Crystals that contain oxygen: minimum direct gaps

Let us work through a set of 20 crystals that contain oxygen. Their minimum direct gaps were calculated with VASP at the HSEsol level and are listed below. The structures used here were relaxed beforehand with LDA. The mean atomic mass needs no calculation of the electronic structure. The formula is enough to give it.

| crystal | mean atomic mass (u) | minimum direct gap (eV) |
|---|---|---|
| InCuO2 (P6_3/mmc) | 52.6 | 2.7 |
| HfO2 (P4_2/mnm) | 70.2 | 5.6 |
| SnO2 (P3_121) | 50.2 | 3.0 |
| ScTaSi2O8 (I-4m2) | 34.2 | 5.7 |
| Ta3VO10 (Pm) | 53.8 | 2.7 |
| WO3 (ReO3 type) | 58.0 | 2.8 |
| BaSnO3 (cubic perovskite) | 60.8 | 3.1 |
| HfO2 (rutile) | 70.2 | 5.6 |
| HfO2 (P3_121) | 70.2 | 6.1 |
| LaScO3 (R-3c) | 46.4 | 5.8 |
| SnO2 (P4_2/mnm) | 50.2 | 2.9 |
| Ba2TiSnO6 (Pmm2) | 53.7 | 4.1 |
| CuScO2 (P6_3/mmc) | 35.1 | 3.8 |
| HfTiO4 (I-4m2) | 48.4 | 4.0 |
| Ba2TaSbO6 (Fm-3m) | 67.3 | 2.6 |
| LaYO3 (P3m1) | 55.2 | 5.9 |
| TaNO (P2_1/c) | 70.3 | 3.3 |
| Ba2TaAsO6 (Fm-3m) | 62.7 | 3.2 |
| BaZrO3 (cubic perovskite) | 55.3 | 4.9 |
| LiNbO3 (R-3c) | 29.6 | 3.9 |

The minimum direct gap and the mean atomic mass do not seem to follow each other here in any clear way. The minimum direct gap ranges from 2.6 eV for Ba2TaSbO6 up to 6.1 eV for HfO2 (P3_121). Among the crystals, 4 contain hafnium. Their minimum direct gap averages 5.3 eV, and that of the other crystals averages 3.8 eV.